### Table of maximum shift of a host atom, outward shift of the neighbours and defect formation energy for point defects in crystals that contain aluminium

The table lists the maximum shift of a host atom, outward shift of the neighbours and defect formation energy of 14 point defects in crystals that contain aluminium, calculated with PBEsol in VASP 6.6.1.

| crystal | crystal structure | defect | max. shift of a host atom (Å) | mean outward shift of neighbours (Å) | defect formation energy (eV) |
|---|---|---|---|---|---|
| AlGaIn2N4 | P3m1 | Al vacancy, cell of 31 atoms | 0.32 | 0.25 | 8.513 |
| Al7GaN8 | Pmm2 | Al vacancy (site 2 of 5), cell of 31 atoms | 0.24 | 0.24 | 9.421 |
| Al4GeO8 | C2/m | Al vacancy (4-fold site), cell of 25 atoms | 0.25 | 0.15 | 12.284 |
| AlGa2InO6 | R3 | In vacancy, cell of 39 atoms | 0.33 | 0.11 | 7.963 |
| Al2InP3 | Imm2 | Al-on-P antisite (next to 2 Al and 2 In), cell of 30 atoms | 0.23 | 0.11 | 3.647 |
| Al2InBSb4 | Pmm2 | Sb vacancy (next to 2 Al and 2 B), cell of 31 atoms | 0.67 | 0.09 | 2.682 |
| GaAl3N4 | Pm | Ga-on-Al antisite (site 1 of 3), cell of 32 atoms | 0.05 | 0.05 | 1.822 |
| AlGaO3 | Cm | O vacancy (next to 3 Al), cell of 29 atoms | 0.19 | -0.02 | 6.577 |
| AlGaIn2O6 | P-6m2 | O vacancy (next to 1 Ga and 3 In), cell of 29 atoms | 0.16 | -0.03 | 4.455 |
| Al3Ga2Sb2As3 | R3m | Al-on-Sb antisite (next to 3 Al and 1 Ga), cell of 30 atoms | 0.14 | -0.10 | 1.895 |
| Al2InSb3 | P3m1 | Al-on-Sb antisite (site 2 of 6), cell of 36 atoms | 0.20 | -0.13 | 1.675 |
| EuAl9CoPd | P-6m2 | Co-on-Al antisite (10-fold site), cell of 24 atoms | 0.35 | -0.14 | 0.126 |
| Al2GaIn3N6 | P3m1 | Al-on-In antisite (site 2 of 3), cell of 36 atoms | 0.23 | -0.21 | -3.237 |
| GaAlSb2 | P3m1 | Sb vacancy (site 2 of 6), cell of 35 atoms | 0.96 | -0.57 | 2.590 |

The defect formation energy ranges from -3.237 eV for the Al-on-In antisite in Al2GaIn3N6 to 12.284 eV for the Al vacancy in Al4GeO8. Crystals with a higher defect formation energy tend to have a larger outward shift of the neighbours. The Sb vacancy in GaAlSb2 and the Al-on-Sb antisite in Al2InSb3 run against this tendency. Although the defect formation energy of the Sb vacancy in GaAlSb2 is higher, 2.590 eV as against 1.675 eV, its outward shift of the neighbours (-0.57 Å) is smaller than that of the Al-on-Sb antisite in Al2InSb3 (-0.13 Å). The mean defect formation energy is 7.820 eV for the 4 crystals that contain oxygen and 2.913 eV for all others.